**Computed maximum shift of a host atom, maximum gap near the Fermi level and defect formation energy for a set of point defects in crystals that contain cadmium**

Here you find 7 point defects in crystals that contain cadmium with their maximum shift of a host atom, maximum gap near the Fermi level and defect formation energy, each calculated with PBE in VASP 6.6.1.

| crystal | crystal structure | defect | max. shift of a host atom (Å) | max. gap near the Fermi level (eV) | defect formation energy (eV) |
|---|---|---|---|---|---|
| MgZnCdO3 | Cm | Cd vacancy (site 2 of 2), cell of 35 atoms | 0.2 | 0.98 | 4.56 |
| GaInCdO4 | Imma | Cd-on-In antisite, cell of 28 atoms | 0.1 | 0.64 | 2.81 |
| MgCdTe2 | R3m | Te vacancy (next to 3 Cd and 1 Mg), cell of 27 atoms | 0.9 | 1.39 | 2.55 |
| Zn2CdTe3 | Cm | Cd vacancy (site 1 of 2), cell of 35 atoms | 0.3 | 0.85 | 2.20 |
| HgCdSe2 | P3m1 | Se vacancy (next to 3 Cd and 1 Hg), cell of 35 atoms | 2.0 | 0.21 | 1.75 |
| Zn4CdS5 | R3m | S vacancy (site 1 of 5), cell of 29 atoms | 0.5 | 1.89 | 1.75 |
| MgCd3S4 | Amm2 | Mg interstitial, cell of 33 atoms | 1.4 | 1.06 | 1.46 |

The defect formation energy and the maximum gap near the Fermi level show no clear relation in this table.

For the defect energies, we use neutral defects and exchange atoms with the pure elements.